Crystals of space group P-43m that contain carbon, calculated elastic constant C44, minimum optical phonon frequency, lattice parameter a and Young's modulus

The following table contains calculated elastic constant C44, minimum optical phonon frequency, lattice parameter a and Young's modulus for 8 crystals of space group P-43m that contain carbon. The calculations used MACE-MPA-0 as implemented in MACE.

```
crystal,C44 (GPa),min. optical phonon at Γ (cm⁻¹),a (Å),Young's modulus (GPa)
GeSn4C3,51.3,94.55,5.3543,102.0
GePb4C3,37.5,63.66,5.6135,68.5
Ge5C3,76.5,118.23,4.8873,161.9
W4GeC3,4.7,44.69,4.9855,30.4
Ge7C,37.5,84.67,5.4211,77.5
Si3SnC4,151.5,187.28,4.5489,285.4
SnC7,167.2,235.75,3.9470,308.2
Sn5C3,42.5,89.09,5.4611,85.2
```

The elastic constant C44 is highest for SnC7, at 167.2 GPa, and lowest for W4GeC3, at 4.7 GPa. In general, the Young's modulus is higher where the elastic constant C44 is higher. The 5 crystals that contain germanium have a mean elastic constant C44 of 41.5 GPa, the others a mean of 120.4 GPa.